Density, minimum optical phonon frequency and maximum zone-centre phonon frequency without LO shift of crystals of space group Imm2 that contain arsenic

We consider 11 crystals of space group Imm2 that contain arsenic. Their density, minimum optical phonon frequency and maximum zone-centre phonon frequency without LO shift were calculated with SevenNet 0.13.0 at the SevenNet-0 level and are listed below.

```
crystal      density (g/cm³)  min. optical phonon at Γ (cm⁻¹)  max. phonon at Γ, no LO shift (cm⁻¹)
TaNbAsP                9.275                           114.23                                315.10
Al3SbAsP               3.511                            76.49                                376.76
Ga2InAs3               5.170                            64.13                                215.08
Ga3SbAsP               4.960                            61.57                                311.21
In5AsP4                4.770                            54.89                                326.38
AlIn2SbAs2             4.933                            49.18                                303.45
Ga5Sb4As               5.272                            43.68                                192.36
In3SbAsP               5.176                            43.25                                273.80
Al2Ga3Sb4As            4.768                            41.59                                304.41
La2GaPt2As             9.732                            39.68                                194.22
Sr2Ca2As2O             3.897                            34.12                                342.67
```

La2GaPt2As shows the highest density in the table (9.732 g/cm³), while the lowest belongs to Al3SbAsP (3.511 g/cm³). A tendency can be seen in the table: a higher maximum zone-centre phonon frequency without LO shift mostly comes with a lower density. An exception is TaNbAsP. Its maximum zone-centre phonon frequency without LO shift of 315.10 cm⁻¹ exceeds the 215.08 cm⁻¹ of Ga2InAs3, but its density, 9.275 g/cm³, is higher than that of Ga2InAs3, 5.170 g/cm³. Consider the series Al3SbAsP 3.511 g/cm³, Ga3SbAsP 4.960 g/cm³, In3SbAsP 5.176 g/cm³. Only one element differs from step to step, each time the next one down its group, and the density becomes larger at each step. With maximum zone-centre phonon frequency without LO shift values of 315.10 cm⁻¹ and 311.21 cm⁻¹, TaNbAsP and Ga3SbAsP are close in this respect. Their densities, 9.275 g/cm³ and 4.960 g/cm³, are not.